**Calculated density and volume per atom for crystals that contain lead**

This table covers 6 crystals that contain lead. Listed are density and volume per atom, calculated at the rVV10 level with VASP. The mean atomic mass needs no calculation. It is fixed by the formula.

| crystal | density (g/cm³) | volume per atom (Å³) | mean atomic mass (u) |
|---|---|---|---|
| ZnPb2F6 (I4/mmm) | 7.7 | 14.23 | 66.0 |
| ZnPb2Cl6 (I4/mmm) | 5.2 | 24.39 | 76.9 |
| ZnPb2Br6 (I4/mmm) | 6.0 | 29.27 | 106.6 |
| LuPbAsI2 (P-6m2) | 5.4 | 43.90 | 142.2 |
| Pb2SeS (P4mm) | 7.5 | 29.11 | 131.4 |
| Pb2SeS (P4/nmm) | 7.5 | 29.06 | 131.4 |

LuPbAsI2 has the largest volume per atom, 43.90 Å³, and ZnPb2F6 the smallest, 14.23 Å³. In most pairs of crystals, the one with the larger volume per atom also has the higher mean atomic mass. The tendency does not hold for ZnPb2Br6 and Pb2SeS (P4/nmm). With volume per atom values of 29.27 Å³ and 29.06 Å³, the mean atomic mass of ZnPb2Br6 is lower: 106.6 u against 131.4 u. The 3 crystals that contain zinc have a mean volume per atom of 22.63 Å³. The others average 34.02 Å³. In the series ZnPb2F6 14.23 Å³, ZnPb2Cl6 24.39 Å³, ZnPb2Br6 29.27 Å³, only one element changes, and volume per atom increases at every step.